For 7 crystals of space group Cm, effective electron mass, mean nearest-neighbour distance and density were calculated with PBEsol in VASP. The table sums up what came out. Unlike the other columns, mean atomic mass follows from the chemical formula alone.

```
crystal     mean atomic mass (u)  electron mass (mₑ)  mean nearest-neighbour distance (Å)  density (g/cm³)
Ta3BiN4O4                  72.65                1.29                                 1.97            8.524
Pb4TeSO10                  71.78                0.52                                 1.90            7.207
ZnCd3HgTe5                124.12                0.04                                 2.74            6.258
HfIn2SiO7                  49.84                0.41                                 1.83            6.120
MgZn7O8                    38.12                0.17                                 1.97            5.338
Ga2B3N5                    24.19                0.44                                 1.64            5.149
ZrTi3S4O4                  35.59                1.53                                 2.02            3.101
```

Sorting by mean atomic mass mostly sorts by density as well: crystals with a higher mean atomic mass generally show a higher density. The trend breaks for ZnCd3HgTe5 and Ta3BiN4O4. With 124.12 u against 72.65 u, the mean atomic mass of ZnCd3HgTe5 is higher, while its density of 6.258 g/cm³ is lower than the 8.524 g/cm³ of Ta3BiN4O4. ZnCd3HgTe5 has the heavier atoms, but Ta3BiN4O4 is still denser. The atoms of ZnCd3HgTe5 each take up 32.9 Å³, while those of Ta3BiN4O4 take up 14.2 Å³. Of all the crystals listed, Ta3BiN4O4 has the highest density (8.524 g/cm³) and ZrTi3S4O4 the lowest (3.101 g/cm³).